Table of c-axis Drude plasma energy, product of resistivity and mean free path and density of states near the Fermi level for crystals that contain indium

We calculated the c-axis Drude plasma energy, product of resistivity and mean free path and density of states near the Fermi level of 8 crystals that contain indium with r2SCAN, using the unnamed plane-wave code. The table collects the results. Structure relaxation was done separately, with PBEsol.

| crystal | c-axis Drude plasma energy (eV) | resistivity × mean free path (×10⁻¹⁶ Ω m²) | DOS within 0.2 eV of the Fermi level (states/eV per atom) |
|---|---|---|---|
| Li3In2 (R-3m) | 4.800 | 16.75 | 0.2 |
| ZnInSb (P4/nmm) | 3.827 | 14.90 | 0.3 |
| In2CuRh (P4/mmm) | 6.512 | 11.44 | 0.4 |
| Zn3In2 (R-3m) | 7.432 | 10.30 | 0.3 |
| InAuPd2Sn2 (P-3m1) | 6.790 | 10.00 | 0.4 |
| In3Ag (P-6m2) | 8.929 | 8.79 | 0.4 |
| In5Sn (R32) | 8.751 | 7.92 | 0.5 |
| Ti2InCu (I4/mmm) | 4.236 | 6.99 | 1.2 |

The product of resistivity and mean free path ranges from 6.99 ×10⁻¹⁶ Ω m² for Ti2InCu up to 16.75 ×10⁻¹⁶ Ω m² for Li3In2. Crystals with a larger product of resistivity and mean free path mostly have a lower density of states near the Fermi level. Compare In2CuRh and Zn3In2. The product of resistivity and mean free path of In2CuRh is larger, 11.44 ×10⁻¹⁶ Ω m² against 10.30 ×10⁻¹⁶ Ω m², but its density of states near the Fermi level is higher: 0.4 states/eV per atom against 0.3 states/eV per atom.